### Computed density and band gap of some crystals that contain gallium

The table collects calculated density and band gap for 10 crystals that contain gallium. The method was PBE+D4, and the program VASP 6.6.1.

```
crystal,structure,density (g/cm³),band gap (eV)
Ga2In2SbP3,Amm2,4.88,0.0
GaAlSb2,P-4m2,4.90,0.5
AlGaIn2As4,Pmm2,5.10,0.3
GaSe,R3m,5.13,0.8
GaAs,wurtzite,5.29,0.5
GaB3As4,P-43m,5.32,0.4
Ga3BAs4,P-43m,5.35,0.6
GaBAs2,P-4m2,5.37,0.4
Al2GaCu2,P3m1,5.75,0.0
GaSe,NiAs type,6.04,0.0
```

Knowing the density of a crystal in this table tells us little about its band gap. Ga2In2SbP3 and GaAlSb2 have nearly the same density (4.88 g/cm³ and 4.90 g/cm³), but clearly different band gap (0.0 eV and 0.5 eV).